Films with (001) faces: work function and surface energy

For 12 films with (001) faces, we calculated the work function and surface energy. The calculations used PBE and were carried out in VASP 6.6.1.

| crystal | crystal structure | film | work function (eV) | surface energy (J/m²) |
|---|---|---|---|---|
| Ba2RuO4(001) | I4/mmm | 6.8 Å | 1.91 | 0.371 |
| NbB(001) | Cmcm | 4.8 Å | 3.67 | 3.256 |
| HfNbO4(001) | I4_1/a | 10.4 Å | 3.75 | 0.860 |
| Fe(001) | bcc | 17.0 Å | 3.88 | 2.521 |
| CdAg2(001) | Immm | 9.0 Å | 4.19 | 0.823 |
| CuAgSn(001) | I4/mmm | 12.8 Å | 4.28 | 0.420 |
| Tc(001) | fcc | 7.7 Å | 4.42 | 2.991 |
| Ta4C5(001) | I4/m | 8.8 Å | 4.54 | 1.440 |
| Ta2Mo(001) | Fmmm | 13.6 Å | 4.67 | 2.496 |
| NiCu5(001) | P2/m | 12.5 Å | 4.79 | 1.333 |
| NiS2(001) | Pnma | 8.3 Å | 5.08 | 0.325 |
| Au2Pd(001) | I4/mmm | 17.8 Å | 5.18 | 0.934 |

The work function is largest for Au2Pd(001) (5.18 eV) and smallest for Ba2RuO4(001) (1.91 eV). For this set of crystals, the surface energy does not track the work function.